### Shear modulus and elastic constant C44 of crystals with the rock-salt structure

The numbers below are calculated, not measured. They give shear modulus and elastic constant C44 for 13 crystals with the rock-salt structure, from PBE runs in GPAW 26.7.0.

```
crystal  shear modulus (GPa)  C44 (GPa)
YSe                       31         13
SnSb                      26         16
TlCl                       7          4
ZnTe                      21         17
CdSe                      28         25
TiSi                      22          0
TiAs                      62         39
CdO                       44         47
ZrSi                      46         22
HfAs                      60         31
HgO                       12         25
NaCl                      14         12
RbF                       13         10
```

If you sort by elastic constant C44, the shear modulus mostly rises along with it. A higher elastic constant C44 tends to mean a higher shear modulus. HgO and YSe go against this. HgO has the higher elastic constant C44 of the two (25 GPa against 13 GPa), but its shear modulus is lower: 12 GPa against 31 GPa. Of all these crystals, CdO has the highest elastic constant C44 and TiSi the lowest. The values are 47 GPa and 0 GPa.